## Maximum shift of a host atom and outward shift of the neighbours for a set of point defects in crystals that contain tellurium

In VASP 6.6.1, we ran PBEsol calculations on 19 point defects in crystals that contain tellurium. The table holds the resulting maximum shift of a host atom and outward shift of the neighbours.

| crystal | crystal structure | defect | max. shift of a host atom (Å) | mean outward shift of neighbours (Å) |
|---|---|---|---|---|
| Sb4AsTe4Br | – | Te vacancy (site 1 of 4), sheet, cell of 19 atoms | 0.629 | -0.24 |
| NiPtTe2 | R3m | Ni-on-Te antisite (next to 3 Ni), cell of 28 atoms | 0.514 | -0.38 |
| Zn3Cd3Te5Se | P3m1 | Te-on-Zn antisite (next to 1 Se and 3 Te), cell of 36 atoms | 0.503 | 0.30 |
| Mg5TeS4 | R-3m | Mg vacancy (site 2 of 3), cell of 29 atoms | 0.399 | 0.08 |
| AlInTeC | R3m | Al vacancy, cell of 27 atoms | 0.376 | 0.38 |
| Sn4Pb2Te3Se3 | P2/m | Se-on-Pb antisite (next to 4 Se and 2 Te), cell of 24 atoms | 0.346 | -0.01 |
| MgZnHgTe3 | P3m1 | Hg vacancy, cell of 23 atoms | 0.331 | -0.30 |
| Zn4Cd2Te3Se3 | P3m1 | Zn vacancy (site 2 of 4), cell of 35 atoms | 0.287 | -0.22 |
| Cd3HgTe3S | P3m1 | Te-on-S antisite, cell of 32 atoms | 0.248 | 0.20 |
| SnPb4Te3S2 | R-3m | S-on-Pb antisite (next to 6 Te), cell of 30 atoms | 0.236 | -0.09 |
| Hg3TeS2 | P3m1 | Hg-on-Te antisite, cell of 24 atoms | 0.189 | 0.09 |
| BiSbTe2S | – | Sb-on-Te antisite (next to 2 Bi and 1 Sb), sheet, cell of 20 atoms | 0.170 | -0.08 |
| ZnTe | P6_222 | Zn vacancy, cell of 23 atoms | 0.168 | -0.14 |
| MgMn3Te4 | P-4m2 | Mn vacancy (site 1 of 2), cell of 31 atoms | 0.162 | -0.11 |
| Cd4Te2SeS | R3m | S-on-Se antisite, cell of 32 atoms | 0.112 | -0.08 |
| HfSnTe2S2 | Imma | Sn-on-Hf antisite, cell of 24 atoms | 0.088 | 0.09 |
| PtTeSe | P3m1 | Te vacancy, cell of 26 atoms | 0.087 | -0.01 |
| AlCuTe2 | R-3m | Cu-on-Al antisite, cell of 28 atoms | 0.075 | -0.05 |
| Te | Pm-3m | Te vacancy, cell of 31 atoms | 0.051 | 0.05 |

If you sort the crystals by outward shift of the neighbours, the maximum shift of a host atom column shows no clear pattern. Of all crystals in the table, the Te vacancy in Sb4AsTe4Br has the largest maximum shift of a host atom (0.629 Å), and the Te vacancy in Te has the smallest maximum shift of a host atom (0.051 Å).